### Minimum optical phonon frequency, maximum zone-centre phonon frequency without LO shift and Debye temperature in crystals that contain tin, computed values

We ran MACE-MPA-0+D3(BJ) calculations in MACE for 11 crystals that contain tin. The table shows the resulting minimum optical phonon frequency, maximum zone-centre phonon frequency without LO shift and Debye temperature.

| crystal | min. optical phonon at Γ (cm⁻¹) | max. phonon at Γ, no LO shift (cm⁻¹) | elastic Debye temperature (K) |
|---|---|---|---|
| ZnSnAsP (I2_12_12_1) | 75.0 | 323.6 | 278.68 |
| BeSnAs2 (R3m) | 66.2 | 424.7 | 287.66 |
| ZnCdSn2O6 (R3) | 109.4 | 602.6 | 363.48 |
| ZnSnO3 (P2/c) | 51.1 | 630.6 | 365.74 |
| ZnCdSnO4 (Pmma) | 46.5 | 652.2 | 378.46 |
| Ge2SnN4 (P2_1/m) | 75.1 | 798.5 | 410.42 |
| Ca2TiSnO6 (Fm-3m) | -229.6 | 861.1 | 522.96 |
| Mg4ZrSnO8 (P2/m) | 98.7 | 682.0 | 616.51 |
| SiGe2SnO8 (Pmmm) | 112.1 | 851.5 | 703.97 |
| Si2GeSnO8 (Pmmm) | 109.8 | 928.8 | 781.55 |
| Si3SnO8 (Immm) | 131.8 | 932.5 | 875.75 |

The Debye temperature spans from 278.68 K for ZnSnAsP to 875.75 K for Si3SnO8. Compare the maximum zone-centre phonon frequency without LO shift and Debye temperature columns. Mostly, where the maximum zone-centre phonon frequency without LO shift is higher, the Debye temperature is higher too. Not all crystals follow it. Ge2SnN4 has a higher maximum zone-centre phonon frequency without LO shift than Mg4ZrSnO8, 798.5 cm⁻¹ versus 682.0 cm⁻¹. Its Debye temperature, however, is lower: 410.42 K versus 616.51 K. Split the table into two groups. The 3 crystals that contain silicon have a mean Debye temperature of 787.09 K. The rest have a mean of 402.99 K. Check the table for negative frequencies. Each one is an imaginary frequency. When you find one, the structure is not stable in this form.